**Calculated net spin moments per atom of crystals of space group Pmmm**

The table that follows gathers 10 crystals of space group Pmmm together with their net spin moments per atom. The values are not measured but calculated, with WC as implemented in GPAW. The geometries come from an earlier relaxation with PBEsol. Note that only the mean atomic mass is not calculated here: it is determined by the formula.

| crystal | mean atomic mass (u) | net moment per atom (μB) |
|---|---|---|
| Fe2PdPt | 103.3 | 1.61 |
| Fe2CoNi | 57.3 | 1.73 |
| SrCaTiMnO6 | 32.6 | 0.30 |
| FeCu2Mo | 69.7 | 0.00 |
| Fe2CoCu | 58.5 | 1.54 |
| FePt2Mo | 135.5 | 0.00 |
| Fe2CoPt | 91.4 | 1.79 |
| Fe2CoPd | 69.3 | 1.83 |
| Mn3In2Re3C2 | 97.7 | 0.68 |
| Mn2Ni3Pt3 | 108.9 | 1.10 |

I can see no clear relation between net spin moment per atom and mean atomic mass in this table. Along Fe2CoNi 1.73 μB, Fe2CoPd 1.83 μB, Fe2CoPt 1.79 μB, with one element replaced by the next one down its group each time, the net spin moment per atom does not move in one direction only.